**Calculation results for crystals of space group Cmmm, mean nearest-neighbour distance, density and formation energy**

UPET was used with PET-OMat-S to calculate the mean nearest-neighbour distance, density and formation energy of 14 crystals of space group Cmmm. The table gives the results. The mean atomic mass is not a calculated result. It follows from the formula.

```
crystal    mean nearest-neighbour distance (Å)  density (g/cm³)  mean atomic mass (u)  formation energy (eV/atom)
Al3PtRu2                                  2.59              9.6                 79.69                       -0.86
Ni3Pt                                     2.57             12.6                 92.79                       -0.05
Cs3RbCl4                                  3.57              3.6                 78.25                       -2.06
ZrSnS4                                    2.54              4.0                 56.36                       -0.83
MnCu3                                     2.58              8.2                 61.39                        0.12
NiCu7                                     2.54              9.0                 62.94                        0.00
TiVGe2                                    2.57              6.6                 61.02                       -0.27
Nb8N5                                     2.19              8.0                 62.56                       -0.88
HfVSi2                                    2.53              7.7                 71.40                       -0.30
Co3NiSi8                                  2.31              5.0                 38.35                       -0.44
CuAg2Rh                                   2.75             10.3                 95.55                        0.20
Li2MnCl4                                  2.55              2.5                 30.09                       -1.68
Al4CuIr                                   2.54              6.0                 60.62                       -0.35
MgZrInNi2                                 2.62              6.8                 69.55                       -0.31
```

The density tends to follow the formation energy. It is mostly higher where the formation energy is higher. TiVGe2 and Al3PtRu2 break the tendency. With -0.27 eV/atom, the formation energy of TiVGe2 is higher than the -0.86 eV/atom of Al3PtRu2. Its density, 6.6 g/cm³, is lower than the 9.6 g/cm³ of Al3PtRu2. The tendency fails for Al4CuIr and Nb8N5 too. With -0.35 eV/atom against -0.88 eV/atom, Al4CuIr has the higher formation energy. Its density, 6.0 g/cm³, is lower than the 8.0 g/cm³ found for Nb8N5.